Calculated values for films with (110) faces: surface energy, minimum direct gap and ionisation energy

For 9 films with (110) faces, the surface energy, minimum direct gap and ionisation energy were computed with SIESTA using AM05. The values are collected in the table below.

\begin{tabular}{lrrrrr}
\hline
crystal & crystal structure & film & surface energy (J/m²) & minimum direct gap (eV) & ionisation energy (eV) \\
\hline
Li2ClF(110) & P4/mmm & 21.2 Å & -0.22 & 6.578 & 7.284 \\
RbNaHI(110) & P4mm & 12.3 Å & 0.09 & 3.511 & 4.279 \\
NaBr(110) & rock salt & 6.3 Å & 0.29 & 3.687 & 5.488 \\
Ba2PtH6(110) & Cmce & 8.2 Å & 0.53 & 2.247 & 3.494 \\
GaAs(110) & zinc blende & 22.0 Å & 0.66 & 0.801 & 4.767 \\
MgF2(110) & rutile & 16.4 Å & 0.68 & 5.767 & 8.479 \\
ZrNF(110) & half-Heusler & 5.5 Å & 1.18 & 2.538 & 4.649 \\
InN(110) & zinc blende & 12.5 Å & 1.36 & 0.432 & 5.138 \\
HfO2(110) & I4\_1/amd & 5.7 Å & 1.54 & 4.114 & 6.621 \\
\hline
\end{tabular}

The table shows a general tendency for the ionisation energy to rise with the minimum direct gap, even if individual crystals depart from it. The tendency is not without exceptions. Thus RbNaHI(110) has a larger minimum direct gap than InN(110) (3.511 eV against 0.432 eV), yet its ionisation energy is lower: 4.279 eV compared with 5.138 eV. The 3 crystals that contain fluorine have a mean minimum direct gap of 4.961 eV, compared with 2.465 eV for the rest.